Below are ionisation energy, minimum direct gap and electron affinity for 8 films with (10-11) faces that contain oxygen. All values come from HSE06@PBE calculations run in GPAW 26.7.0. The crystal structures had been relaxed with PBEsol before these calculations.

```json
[
  {"crystal": "La2O3(10-11)", "crystal structure": "P-3m1", "film": "11.8 Å", "ionisation energy (eV)": 3.144, "minimum direct gap (eV)": 2.3, "electron affinity (eV)": 0.980},
  {"crystal": "SrSb2O6(10-11)", "crystal structure": "P-31m", "film": "10.5 Å", "ionisation energy (eV)": 8.278, "minimum direct gap (eV)": 3.9, "electron affinity (eV)": 4.365},
  {"crystal": "GaInO3(10-11)", "crystal structure": "R-3", "film": "8.6 Å", "ionisation energy (eV)": 7.788, "minimum direct gap (eV)": 2.7, "electron affinity (eV)": 5.040},
  {"crystal": "AlGaO3(10-11)", "crystal structure": "R-3", "film": "16.1 Å", "ionisation energy (eV)": 8.414, "minimum direct gap (eV)": 4.6, "electron affinity (eV)": 3.838},
  {"crystal": "Ga2O3(10-11)", "crystal structure": "R-3c", "film": "8.3 Å", "ionisation energy (eV)": 8.741, "minimum direct gap (eV)": 3.7, "electron affinity (eV)": 5.067},
  {"crystal": "NaNbO3(10-11)", "crystal structure": "R-3", "film": "17.7 Å", "ionisation energy (eV)": 7.711, "minimum direct gap (eV)": 5.9, "electron affinity (eV)": 1.893},
  {"crystal": "Al2O3(10-11)", "crystal structure": "R-3c", "film": "7.9 Å", "ionisation energy (eV)": 8.679, "minimum direct gap (eV)": 5.6, "electron affinity (eV)": 3.087},
  {"crystal": "Y2TeO6(10-11)", "crystal structure": "R-3", "film": "4.9 Å", "ionisation energy (eV)": 7.118, "minimum direct gap (eV)": 4.8, "electron affinity (eV)": 2.436}
]
```

Ga2O3(10-11) and La2O3(10-11) mark the two ends of the range in electron affinity, with 5.067 eV and 0.980 eV. For most crystals, the higher the ionisation energy, the larger the electron affinity. Al2O3(10-11) and GaInO3(10-11) go against this. Al2O3(10-11) has the higher ionisation energy (8.679 eV against 7.788 eV), yet its electron affinity, 3.087 eV, is smaller than that of GaInO3(10-11), 5.040 eV. The mean electron affinity is 4.648 eV among the 3 crystals that contain gallium and 2.552 eV among the others. With ionisation energies of 8.741 eV and 8.679 eV, Ga2O3(10-11) and Al2O3(10-11) are close in ionisation energy. Their electron affinities, 5.067 eV and 3.087 eV, differ clearly.